This table collects the work function and density of states near the Fermi level of 10 films with (001) faces. The values come from vdW-DF-cx calculations carried out in SIESTA 5.4.2. All structures had been relaxed with PBEsol before these calculations.

```
crystal	crystal structure	film	work function (eV)	DOS within 0.2 eV of the Fermi level (states/eV per atom)
ZrHfN2(001)	I4_1/amd	9.0 Å	1.9	0.356
Ti2Si2GeC(001)	–	9 Å, C at the surface	4.0	0.437
Ni3Sn2Sb2(001)	C2/m	15.3 Å	4.3	0.511
Al4Ni3(001)	C2/m	9.1 Å	4.3	0.531
Ti2PdSi2Ge(001)	–	9 Å, Pd at the surface	4.2	0.642
Ta2NbGe6(001)	C222	6.8 Å	4.3	0.935
Co3Cu(001)	–	8 Å, Cu at the surface	4.9	1.129
FeCo2(001)	Cmcm	4.1 Å	4.8	1.168
Co(001)	fcc	12.1 Å	4.5	1.183
Ni5Pd(001)	P2/m	12.2 Å	5.1	1.774
```

Where the work function is larger, the density of states near the Fermi level is mostly higher too. The trend does not hold for Ni3Sn2Sb2(001) against Ti2PdSi2Ge(001). Although Ni3Sn2Sb2(001) has a larger work function, 4.3 eV compared with 4.2 eV, its density of states near the Fermi level of 0.511 states/eV per atom is lower than the 0.642 states/eV per atom of Ti2PdSi2Ge(001). Co3Cu(001) and Co(001) form a further exception. Although Co3Cu(001) has a larger work function (4.9 eV, compared with 4.5 eV for Co(001)), its density of states near the Fermi level is lower: 1.129 states/eV per atom, compared with 1.183 states/eV per atom. At the two ends of the range in work function stand Ni5Pd(001), with 5.1 eV, and ZrHfN2(001), with 1.9 eV.